The table lists defect formation energy, maximum shift of a host atom and maximum atomic spin moment for 9 copper vacancies in crystals that contain oxygen, calculated with PBEsol in the unnamed code.

```
crystal     crystal structure                                                                   defect  defect formation energy (eV)  max. shift of a host atom (Å)  max. spin moment of an atom (μB)
AlIn2Cu3O6               C2/m                               Cu vacancy (4-fold site), cell of 35 atoms                          1.14                            0.1                               0.1
Ga3InCu4O8               P2/m                               Cu vacancy (site 1 of 2), cell of 31 atoms                          1.14                            0.1                               0.1
In2CuO4                spinel                                             Cu vacancy, cell of 27 atoms                          2.99                            0.2                               0.8
Na2Cu2TeO6               C2/m                                             Cu vacancy, cell of 32 atoms                          1.53                            0.4                               0.5
Ti2FeCuO6                  R3                                             Cu vacancy, cell of 39 atoms                          0.34                            0.1                               3.6
AlGaCu2O4                C2/m  Cu vacancy, +2.4% biaxial strain in the (10-10) plane, cell of 31 atoms                          1.18                            0.1                               0.2
Mn2FeCuO6                  R3                                             Cu vacancy, cell of 39 atoms                          0.37                            0.1                               3.4
Ti2AlCuO6                  R3                                             Cu vacancy, cell of 39 atoms                         −0.26                            0.1                               0.3
GaInCu2O4                C2/m                                             Cu vacancy, cell of 31 atoms                          1.03                            0.1                               0.1
```

- Crystals with a higher defect formation energy tend to have a larger maximum shift of a host atom as well.
- The Cu vacancy in In2CuO4 and the Cu vacancy in Na2Cu2TeO6 do not follow this tendency. The Cu vacancy in In2CuO4 has the higher defect formation energy (2.99 eV against 1.53 eV), but its maximum shift of a host atom is smaller (0.2 Å against 0.4 Å).
- Of all entries, the Cu vacancy in In2CuO4 shows the highest defect formation energy (2.99 eV) and the Cu vacancy in Ti2AlCuO6 the lowest (−0.26 eV).

All defects considered are neutral. Their energies are given for atoms exchanged with the pure elements.